# Density, Young's modulus and transverse speed of sound of crystals of four elements

Here we look at 14 crystals of four elements. Their density, Young's modulus and transverse speed of sound were calculated with PET-MAD-S 1.6, using UPET, and are given in the table.

| crystal | structure | density (g/cm³) | Young's modulus (GPa) | transverse speed of sound (km/s) |
|---|---|---|---|---|
| VInPb2O6 | Amm2 | 7.851 | 70.0 | 1.8 |
| AlBSbAs | Pmm2 | 4.718 | 120.6 | 3.2 |
| AgRu5WMo | Amm2 | 12.970 | 299.8 | 3.0 |
| ZrHfSi2C4 | Cm | 6.130 | 162.0 | 3.1 |
| HfTaW2N4 | Cm | 15.274 | 467.0 | 3.5 |
| SnPb3SeS3 | Pm-3m | 7.031 | 68.5 | 1.9 |
| Ga2In2SbP3 | Fmm2 | 4.874 | 88.3 | 2.7 |
| CsRbBa2I6 | Pmn2_1 | 4.269 | 15.4 | 1.2 |
| Ga2InSb2As | Cm | 5.544 | 72.1 | 2.3 |
| Ga5AsPN3 | Cm | 5.580 | 172.8 | 3.5 |
| Y2ScAlN4 | R3m | 5.197 | 263.4 | 4.5 |
| AlIn2SbP2 | I-4m2 | 4.599 | 74.5 | 2.5 |
| Hf3Ti2MoN6 | P-62m | 10.699 | 461.8 | 4.3 |
| Ti4PdPt3Si4 | P-43m | 8.226 | 189.2 | 3.0 |

Most of the time, the crystals whose Young's modulus is higher are also the ones whose transverse speed of sound is higher. AgRu5WMo and Ga5AsPN3 depart from this pattern. The Young's modulus is higher for AgRu5WMo (299.8 GPa) than for Ga5AsPN3 (172.8 GPa), yet the transverse speed of sound of AgRu5WMo, at 3.0 km/s, is lower than the 3.5 km/s found for Ga5AsPN3. Likewise, for HfTaW2N4 and Y2ScAlN4 the Young's modulus is higher for HfTaW2N4 (467.0 GPa against 263.4 GPa), but the transverse speed of sound does not go along with it: 3.5 km/s for HfTaW2N4 is lower than 4.5 km/s for Y2ScAlN4. On average, the transverse speed of sound is 4.0 km/s for the 4 crystals that contain nitrogen and 2.5 km/s for the rest.